Computed work function and density of states near the Fermi level for films that contain silicon

For 16 films that contain silicon, the work function and density of states near the Fermi level given below were calculated at the optB88-vdW level using SIESTA. The structures used here are those obtained from an earlier relaxation with PBEsol.

```
crystal          crystal structure                     film  work function (eV)  DOS within 0.2 eV of the Fermi level (states/eV per atom)
SiP2(001)                     Pa-3                   11.4 Å                 5.1                                                        0.1
PtIrSi2(010)                Pmc2_1                   18.1 Å                 4.8                                                        0.2
PdPtSi(100)                   C2/m                    6.5 Å                 4.7                                                        0.3
PtSi(100)                     Pnma                    8.4 Å                 5.0                                                        0.3
PdPtSiGe(100)               Pmn2_1                    7.1 Å                 4.7                                                        0.4
HfTiSi2Ge2(110)               F222                    4.3 Å                 4.1                                                        0.5
Si5Ge3C2(100)                I-4m2                    5.4 Å                 5.0                                                        0.5
HfNiSi4(11-20)                R-3m                    5.5 Å                 4.5                                                        0.5
ZrCuSiAs(100)               P4/nmm                    7.3 Å                 4.6                                                        0.5
Hf3SiCN(001)                     –  14 Å, Si at the surface                 4.3                                                        0.5
NbWSi3Ge(010)                 Amm2                    9.2 Å                 4.2                                                        0.6
BaSi(100)                     Cmcm                    5.0 Å                 0.4                                                        0.7
LaYFe2Si2(100)                   –    8 Å, Y at the surface                 3.1                                                        0.8
CdCoIrSi(110)                 P4mm                    6.0 Å                 4.6                                                        0.9
ZrFe2Si2(100)               I4/mmm                    3.8 Å                 4.5                                                        0.9
ScHfSi(11-20)             P6_3/mmc                    9.3 Å                 2.9                                                        1.2
```

The density of states near the Fermi level ranges from 0.1 states/eV per atom for SiP2(001) to 1.2 states/eV per atom for ScHfSi(11-20). Work function and density of states near the Fermi level broadly run against each other in this set, with a larger work function usually matched by a lower density of states near the Fermi level. The tendency does not hold for CdCoIrSi(110) compared with HfTiSi2Ge2(110). Although the work function of CdCoIrSi(110) is larger, 4.6 eV as opposed to 4.1 eV, its density of states near the Fermi level of 0.9 states/eV per atom is higher than the 0.5 states/eV per atom of HfTiSi2Ge2(110). The comparison of Si5Ge3C2(100) with PdPtSi(100) yields a further exception. Of the two, Si5Ge3C2(100) has the larger work function, 5.0 eV as opposed to 4.7 eV. Its density of states near the Fermi level, however, is higher: 0.5 states/eV per atom for Si5Ge3C2(100) against 0.3 states/eV per atom for PdPtSi(100). The 4 crystals that contain platinum have a mean density of states near the Fermi level of 0.3 states/eV per atom, compared with 0.6 states/eV per atom for the rest.